## Reflectance at 589 nm, extinction coefficient at 193 nm and refractive index at 193 nm of crystals of three elements

Calculated with r2SCAN (shifted to the RS-DDH gap) in VASP, the reflectance at 589 nm, extinction coefficient at 193 nm and refractive index at 193 nm of 9 crystals of three elements are listed here.

| crystal | structure | reflectance at 589 nm (%) | extinction coefficient at 193 nm | refractive index at 193 nm |
|---|---|---|---|---|
| Mg2PN3 | Cmc2_1 | 9.9 | 0.00 | 2.3 |
| SrSnO3 | Imma | 9.4 | 0.27 | 2.1 |
| KTaO3 | cubic perovskite | 13.4 | 1.10 | 2.3 |
| HfPbO3 | cubic perovskite | 17.3 | 1.30 | 2.6 |
| KNbO3 | R3m | 13.3 | 1.38 | 2.6 |
| SnPbO3 | cubic perovskite | 15.4 | 1.43 | 2.1 |
| PbTiO3 | P4mm | 16.8 | 1.55 | 3.0 |
| PbZrO3 | cubic perovskite | 18.0 | 1.61 | 2.8 |
| PbTiO3 | cubic perovskite | 22.1 | 1.83 | 2.6 |

The extinction coefficient at 193 nm is highest for PbTiO3 (cubic perovskite) and lowest for Mg2PN3. Broadly, reflectance at 589 nm rises with extinction coefficient at 193 nm.

The tendency fails for SnPbO3 and HfPbO3: extinction coefficient at 193 nm 1.43 against 1.30, reflectance at 589 nm 15.4 % against 17.3 %. The crystal with the higher extinction coefficient at 193 nm, SnPbO3, has the lower reflectance at 589 nm. Averaged over the 5 crystals that contain lead, the extinction coefficient at 193 nm is 1.54, against 0.69 for the rest.